# Computed density and elastic constant C44 of crystals of space group R-3m

The table lists the density and elastic constant C44 of 18 crystals of space group R-3m, calculated with PET-MAD-S 1.6 in UPET.

```
crystal	density (g/cm³)	C44 (GPa)
Ta3NbC4	12.7	197.72
Ag4PbSb2	9.0	12.62
LiIn2Ag2	7.8	11.20
ZnPbTe2	7.6	22.85
Zr2Mo2C3N	7.6	101.69
ZnPbSe2	7.6	26.14
ZnPbS2	6.7	29.51
TiCu	6.6	43.39
Ga2CS	5.8	59.31
CuAgCl2	5.4	3.74
Sc4InN5	5.3	126.26
Zn6AsP3	5.0	34.81
ScZrH4	4.2	56.60
ScTiH4	3.3	57.97
NaInCl4	3.2	18.69
SiC	3.1	97.69
Mg4Al3In	3.1	30.78
Na4AsF	2.5	11.83
```

The highest elastic constant C44 in the set belongs to Ta3NbC4, at 197.72 GPa, while CuAgCl2 has the lowest elastic constant C44, at 3.74 GPa. Across these crystals, the elastic constant C44 does not follow the density in any clear way. Averaged over the 4 crystals that contain carbon, the elastic constant C44 is 114.10 GPa, against 34.74 GPa for the other crystals.